Computed change in volume per atom, distance to the site's neighbours, density of states near the Fermi level and substitution energy of zinc-doped crystals

For 12 zinc-doped crystals, the change in volume per atom, distance to the site's neighbours, density of states near the Fermi level and substitution energy given below were calculated with PBE using Quantum ESPRESSO.

| crystal | crystal structure | defect | change in volume (%) | mean distance to neighbours (Å) | DOS within 0.4 eV of the Fermi level (states/eV per atom) | substitution energy (eV) |
|---|---|---|---|---|---|---|
| HfFe2 | cubic Laves | Zn-doped, cell of 24 atoms | 0.357 | 2.518 | 0.793 | 0.55 |
| NiCu6Pt | P4/mmm | Zn-doped, cell of 32 atoms | 0.816 | 2.585 | 0.417 | -0.56 |
| AlNi | CsCl type | Zn-doped, cell of 32 atoms | 1.295 | 2.587 | 0.391 | 1.53 |
| Ru | fcc | Zn-doped, cell of 27 atoms | 0.183 | 2.741 | 1.051 | 0.01 |
| AlPtMo6 | Pm-3 | Zn-doped, cell of 32 atoms | -0.118 | 2.776 | 0.717 | 1.07 |
| Al3CuPt | P-3m1 | Zn-doped, cell of 30 atoms | 0.043 | 2.784 | 0.181 | 0.40 |
| AuSn | NiAs type | Zn-doped, cell of 32 atoms | -1.349 | 2.794 | 0.344 | 0.32 |
| CuAu2 | P-3m1 | Zn-doped, cell of 27 atoms | 0.333 | 2.814 | 0.284 | -0.52 |
| Ti2NbAlRu4 | R-3m | Zn-doped, cell of 32 atoms | 0.056 | 2.840 | 0.255 | 1.32 |
| Ag | fcc | Zn-doped, cell of 27 atoms | -0.674 | 2.903 | 0.257 | -0.27 |
| In | fcc | Zn-doped, cell of 27 atoms | -1.190 | 3.309 | 0.478 | 0.41 |
| BaHg | CsCl type | Zn-doped, cell of 32 atoms | -0.442 | 3.619 | 0.799 | 0.75 |

The distance to the site's neighbours ranges from 2.518 Å for Zn-doped HfFe2 to 3.619 Å for Zn-doped BaHg. On the whole, the change in volume per atom falls as the distance to the site's neighbours rises, though the trend admits exceptions. Take Zn-doped CuAu2 and Zn-doped AlPtMo6. The distance to the site's neighbours of Zn-doped CuAu2 is larger, 2.814 Å against 2.776 Å, but its change in volume per atom, 0.333 %, is larger than that of Zn-doped AlPtMo6, -0.118 %. Each defect is neutral, and its energy is calculated for atoms exchanged with the pure elements.